**Results for point defects in crystals that contain beryllium: outward shift of the neighbours, maximum shift of a host atom and gap between filled and empty levels**

Calculations with PBEsol, performed in the unnamed code, provide the outward shift of the neighbours, maximum shift of a host atom and gap between filled and empty levels of the 9 point defects in crystals that contain beryllium tabulated below.

| crystal | crystal structure | defect | mean outward shift of neighbours (Å) | max. shift of a host atom (Å) | gap between filled and empty levels (eV) |
|---|---|---|---|---|---|
| Zn5Be2Se3S4 | R3m | Zn vacancy (site 4 of 5), cell of 55 atoms | -0.19 | 0.198 | 0.00 |
| BeSnAs2 | I-42d | As-on-Sn antisite, cell of 32 atoms | -0.04 | 0.059 | 0.00 |
| BeCdGe2As4 | I-4 | As-on-Cd antisite, cell of 32 atoms | 0.03 | 0.070 | 0.00 |
| BeO | P4_2/mnm | Be vacancy, cell of 31 atoms | 0.14 | 0.170 | 0.00 |
| KBe2BO3F2 | R32 | F vacancy, cell of 35 atoms | 0.08 | 0.078 | 0.60 |
| Zn3Be2SeS4 | R3m | S vacancy (site 4 of 4), cell of 39 atoms | -0.25 | 0.393 | 0.79 |
| ZnBe2Cd3Te6 | P1 | Te vacancy (site 4 of 6), cell of 35 atoms | -0.02 | 1.339 | 1.53 |
| Zn2BeTeSe2 | P3m1 | Te vacancy, cell of 23 atoms | -0.13 | 1.403 | 1.54 |
| BeTeO4 | I-4 | O vacancy, cell of 29 atoms | 0.14 | 0.508 | 1.87 |

The 3 crystals that contain tellurium have a mean gap between filled and empty levels of 1.65 eV, compared with 0.23 eV for the remaining ones. The gap between filled and empty levels and the maximum shift of a host atom show a broad tendency to go together. Crystals with a larger gap between filled and empty levels mostly also have a larger maximum shift of a host atom. The trend does not hold for all pairs. The gap between filled and empty levels of the F vacancy in KBe2BO3F2 is larger than that of the Zn vacancy in Zn5Be2Se3S4 (0.60 eV against 0.00 eV), but its maximum shift of a host atom is smaller (0.078 Å against 0.198 Å).